For 9 crystals that contain strontium I calculated the density of states near the Fermi level and volume per atom with LDA, using the unnamed code, and collected the results in the table below. Unlike the other columns, the mean atomic mass is simply worked out from the formula.

<table>
<tr><th>crystal</th><th>DOS within 0.2 eV of the Fermi level (states/eV per atom)</th><th>mean atomic mass (u)</th><th>volume per atom (Å³)</th></tr>
<tr><td>SrNiWAs2 (I-4m2)</td><td>0.754</td><td>96.0</td><td>19.0</td></tr>
<tr><td>SrTiNiAs2 (I-4m2)</td><td>0.222</td><td>68.8</td><td>18.9</td></tr>
<tr><td>Sr2TiRuO6 (P4/mmm)</td><td>0.342</td><td>42.0</td><td>11.4</td></tr>
<tr><td>SrEuTi2O6 (I-42m)</td><td>0.561</td><td>43.1</td><td>11.3</td></tr>
<tr><td>SrEuCuO4 (I4mm)</td><td>1.122</td><td>52.4</td><td>11.9</td></tr>
<tr><td>Sr2TiMoO6 (I4/m)</td><td>0.303</td><td>41.5</td><td>11.7</td></tr>
<tr><td>SrGdCuO4 (I4mm)</td><td>0.259</td><td>53.2</td><td>11.8</td></tr>
<tr><td>SrSc2NbO6 (R32)</td><td>0.502</td><td>36.6</td><td>12.1</td></tr>
<tr><td>SrTaNb2O6 (Amm2)</td><td>0.330</td><td>55.0</td><td>12.2</td></tr>
</table>

The highest density of states near the Fermi level in the table belongs to SrEuCuO4 (1.122 states/eV per atom). The lowest belongs to SrTiNiAs2 (0.222 states/eV per atom). There is no clear trend linking density of states near the Fermi level and mean atomic mass among the entries here.